The data set contains 11 crystals that contain cadmium. For each, the elastic constant C33, Young's modulus and longitudinal speed of sound were calculated with PBEsol, using VASP 6.6.1.

```
crystal	structure	C33 (GPa)	Young's modulus (GPa)	longitudinal speed of sound (km/s)
Cs3CdCl5	I4/mcm	20.4	17.68	2.44
Sc2CdSe4	I-4	29.6	21.42	2.77
Cd2HgTe3	P3m1	67.1	36.74	3.03
CsCdAs3O6	R3	75.8	30.17	3.09
BeCd2Te2Se	P3m1	97.9	33.42	3.35
MgCdTe2	P3m1	62.8	33.35	3.39
MgZnCd2Te4	P-4m2	55.1	40.69	3.43
Cd4Te2SeS	R3m	76.8	39.47	3.45
K3CdH5	I4/mcm	35.2	29.49	3.74
ZnCdSiGeO6	R3	218.1	156.61	6.36
CdSiCS	P3m1	328.2	160.49	6.42
```

The Young's modulus and the elastic constant C33 broadly increase together: where the Young's modulus is higher, the elastic constant C33 is usually higher. MgZnCd2Te4 and CsCdAs3O6 run against the tendency: with a Young's modulus of 40.69 GPa against 30.17 GPa, MgZnCd2Te4 has the higher Young's modulus, whereas its elastic constant C33, 55.1 GPa against 75.8 GPa, is lower. Within the table, the elastic constant C33 is highest for CdSiCS, at 328.2 GPa, and lowest for Cs3CdCl5, at 20.4 GPa.